The table holds 10 crystals of space group P4/mmm that contain oxygen. It lists their density, elastic constant C13 and mean nearest-neighbour distance. SevenNet was used to compute these with SevenNet-0. Calculations of this kind do not show whether all of these crystals can be made. Some exist only on paper.

| crystal | density (g/cm³) | C13 (GPa) | mean nearest-neighbour distance (Å) |
|---|---|---|---|
| LaLuGa2O6 | 7.9 | 124.9 | 2.07 |
| SmY2ClO4 | 5.0 | 20.5 | 2.38 |
| KLaCd2O4 | 5.8 | 2.9 | 2.35 |
| K2NbVO6 | 4.2 | 87.4 | 2.11 |
| Sr2ZrRuO6 | 5.6 | 90.7 | 2.18 |
| CaNb2PbO6 | 6.5 | 92.7 | 2.18 |
| CaOsTeO2 | 7.1 | 56.8 | 2.34 |
| Mg2ZrTiO6 | 3.7 | 100.9 | 2.09 |
| W3MoO12 | 6.1 | 42.7 | 1.93 |
| TiPbTeO2 | 7.4 | 19.9 | 2.36 |

Crystals with a larger mean nearest-neighbour distance mostly have a lower elastic constant C13. This is a tendency, not a strict rule. An exception: CaNb2PbO6 has a mean nearest-neighbour distance of 2.18 Å, above the 1.93 Å of W3MoO12. Its elastic constant C13, 92.7 GPa, is higher than the 42.7 GPa of W3MoO12. Compare also SmY2ClO4 with KLaCd2O4. The mean nearest-neighbour distance is larger for SmY2ClO4, at 2.38 Å against 2.35 Å. The elastic constant C13 does not follow. For SmY2ClO4 it is 20.5 GPa, and for KLaCd2O4 it is 2.9 GPa, so it is higher for SmY2ClO4. The highest elastic constant C13 belongs to LaLuGa2O6, with 124.9 GPa. The lowest belongs to KLaCd2O4, with 2.9 GPa.